**Computed energy above the bulk and ionisation energy for sheets that contain selenium**

For 10 sheets that contain selenium, the energy above the bulk and ionisation energy were obtained from r2SCAN+D3(BJ) calculations in GPAW 26.7.0 and are collected in the following table.

| crystal | form | energy above the bulk (J/m²) | ionisation energy (eV) |
|---|---|---|---|
| HfTiSe2S2 | 2 layers | 0.374 | 5.9 |
| Sb6Te7Se2 | 2 layers | 0.320 | 5.0 |
| BiSb3Se6 | 2 layers | 0.319 | 5.5 |
| WMoSe4 | 2 layers | 0.459 | 5.3 |
| Zr2HfTiSe8 | 2 layers | 0.374 | 5.8 |
| ZrHf3Se8 | single layer | 0.341 | 5.9 |
| Mo2TeSe2S | 2 layers | 0.424 | 5.5 |
| In6Te2Se3S | 2 layers | 0.227 | 5.7 |
| NbSeSBr2 | 2 layers | 0.273 | 5.7 |
| Sb4Se3S3 | 2 layers | 0.451 | 5.5 |

Of all entries, WMoSe4 shows the highest energy above the bulk (0.459 J/m²) and In6Te2Se3S the lowest (0.227 J/m²). No clear relation between the ionisation energy and the energy above the bulk is apparent in this table.